**Crystals that contain fluorine: minimum direct gap and formation energy**

The table lists minimum direct gap and formation energy for 9 crystals that contain fluorine. We compute every value with r2SCAN, running the unnamed code.

```json
[
  {"crystal": "CaCdBiF", "structure": "P4/nmm", "minimum direct gap (eV)": 0.74, "formation energy (eV/atom)": -1.769},
  {"crystal": "Cd3Br4F2", "structure": "I4/mmm", "minimum direct gap (eV)": 2.55, "formation energy (eV/atom)": -1.452},
  {"crystal": "ZnAgF3", "structure": "cubic perovskite", "minimum direct gap (eV)": 2.92, "formation energy (eV/atom)": -1.994},
  {"crystal": "ZrIn2F6", "structure": "C2/m", "minimum direct gap (eV)": 3.33, "formation energy (eV/atom)": -3.044},
  {"crystal": "AgBF4", "structure": "Cmcm", "minimum direct gap (eV)": 3.79, "formation energy (eV/atom)": -2.507},
  {"crystal": "SnF3", "structure": "Fm-3m", "minimum direct gap (eV)": 3.91, "formation energy (eV/atom)": -2.569},
  {"crystal": "TlAsF6", "structure": "R-3", "minimum direct gap (eV)": 5.55, "formation energy (eV/atom)": -2.338},
  {"crystal": "CaSnF6", "structure": "Fm-3m", "minimum direct gap (eV)": 6.67, "formation energy (eV/atom)": -3.319},
  {"crystal": "BaLiF3", "structure": "cubic perovskite", "minimum direct gap (eV)": 7.40, "formation energy (eV/atom)": -3.797}
]
```

Of all these crystals, CaCdBiF shows the smallest minimum direct gap at 0.74 eV, while BaLiF3 reaches 7.40 eV, the largest minimum direct gap here. Minimum direct gap and formation energy tend to pull in opposite directions here: a larger minimum direct gap usually comes with a lower formation energy. One exception shows up with TlAsF6 and ZrIn2F6: TlAsF6 has the larger minimum direct gap (5.55 eV against 3.33 eV), and still its formation energy is higher, −2.338 eV/atom against −3.044 eV/atom.